This page collects the calculated density of states near the Fermi level and surface energy of 9 films with (110) faces, obtained with r2SCAN in the unnamed plane-wave code.

| crystal | crystal structure | film | DOS within 0.2 eV of the Fermi level (states/eV per atom) | surface energy (J/m²) |
|---|---|---|---|---|
| CoSi2(110) | fluorite | 5.6 Å | 0.465 | 1.9 |
| Mg2ZnAg(110) | Heusler | 9.4 Å | 0.336 | 0.8 |
| WO2(110) | P4_2/mnm | 14.0 Å | 0.336 | 1.8 |
| ZrC(110) | rock salt | 8.3 Å | 0.400 | 3.5 |
| Zr3AlIn2(110) | P4/mmm | 4.4 Å | 1.886 | 1.5 |
| AlNi(110) | CsCl type | 4.0 Å | 0.711 | 1.8 |
| ZrSi2(110) | Fddd | 6.6 Å | 0.533 | 2.0 |
| Ta2Ni3(110) | P4/nmm | 4.4 Å | 0.655 | 2.3 |
| TiAlCu2(110) | Heusler | 8.4 Å | 0.590 | 1.9 |

ZrC(110) has the highest surface energy in the table, 3.5 J/m², and Mg2ZnAg(110) the lowest surface energy, 0.8 J/m². There is no clear link between density of states near the Fermi level and surface energy here.